Calculated band gaps of crystals of space group P3m1

The table holds calculated band gaps for 7 crystals of space group P3m1. The method was PBE, and the program was VASP. The mean atomic mass needs no calculation of the crystal. The formula is enough.

```
crystal,mean atomic mass (u),band gap (eV)
NaTaO,73.3,0.45
WC4,46.4,0.54
Al2GaP3,36.1,1.61
Zn3S5,44.6,0.00
LuAl3N4,39.0,2.86
Cd7S,102.4,0.00
IrRuSi3,75.5,0.00
```

The mean atomic mass and the band gap mostly move in opposite ways. A crystal with a higher mean atomic mass usually has a smaller band gap. NaTaO has a higher mean atomic mass than Zn3S5 (73.3 u against 44.6 u). Yet its band gap is larger: 0.45 eV against 0.00 eV.